Calculated formation energy and elastic constant C11 of crystals of three elements

We calculated the formation energy and elastic constant C11 of 10 crystals of three elements with PET-OMAD-S, using UPET 0.3.1, and list them in the following table. Unlike the calculated columns, the mean atomic mass comes from the formula.

| crystal | structure | mean atomic mass (u) | formation energy (eV/atom) | C11 (GPa) |
|---|---|---|---|---|
| TiAgSi2 | P4/nmm | 53.0 | -0.336 | 200 |
| GeSn5N8 | F-43m | 55.6 | 0.058 | 281 |
| ZrHfBe10 | P6/mmm | 30.0 | -0.239 | 219 |
| GaIn3Sb4 | P3m1 | 112.7 | -0.069 | 70 |
| CdSnP2 | I-42d | 73.3 | -0.089 | 86 |
| Ga2CuIr | P4/mmm | 98.8 | -0.232 | 118 |
| NaGaSi | P4/nmm | 40.3 | -0.037 | 55 |
| TiAl2W5 | P-4m2 | 127.6 | -0.098 | 427 |
| ScTi6Mo | P-6m2 | 53.5 | 0.098 | 158 |
| In6As5P | P3m1 | 91.2 | -0.195 | 97 |

- NaGaSi sits at the bottom of the elastic constant C11 range with 55 GPa, and TiAl2W5 at the top with 427 GPa.
- Within these crystals, the elastic constant C11 gives little guide to the formation energy.
- The 3 crystals that contain titanium have a mean elastic constant C11 of 262 GPa, the others one of 132 GPa.